Calculated outward shift of the neighbours and maximum shift of a host atom of point defects in crystals that contain antimony

The values in the table were not taken from experiment but calculated with PET-MAD-S 1.6 in UPET 0.3.1: they gave the outward shift of the neighbours and maximum shift of a host atom of 9 point defects in crystals that contain antimony.

```
crystal     crystal structure                                                                                defect  mean outward shift of neighbours (Å)  max. shift of a host atom (Å)
BiSbTe2Se                   –                             Te-on-Se antisite (next to 3 Sb), sheet, cell of 20 atoms                                  0.03                          0.056
Ga6Bi5Sb                 Pmm2                                            Ga vacancy (site 2 of 4), cell of 23 atoms                                 -0.29                          0.370
SrCuSb               P6_3/mmc                                                   Cu-on-Sb antisite, cell of 24 atoms                                 -0.11                          0.109
AlAgSb4O12               P2/m                                            Sb vacancy (site 2 of 2), cell of 35 atoms                                  0.14                          0.386
InSbTe3                   P-1                                                   Sb-on-In antisite, cell of 30 atoms                                 -0.02                          0.307
LaAgSb2                P4/nmm                                            Sb vacancy (8-fold site), cell of 31 atoms                                 -0.03                          0.054
Ga3Sb2As                 P3m1                                           Ga vacancy (next to 4 Sb), cell of 23 atoms                                 -0.27                          0.275
AlGa3Sb3As                R3m  Ga vacancy (site 2 of 3), −1.5% biaxial strain in the (0001) plane, cell of 31 atoms                                 -0.29                          0.291
Cu8Sb3As                 P4mm                                            Sb vacancy (site 2 of 3), cell of 23 atoms                                  0.01                          0.133
```

We found no clear connection between maximum shift of a host atom and outward shift of the neighbours among these crystals. The 3 crystals that contain gallium had a mean outward shift of the neighbours of -0.28 Å, against 0.00 Å for the rest.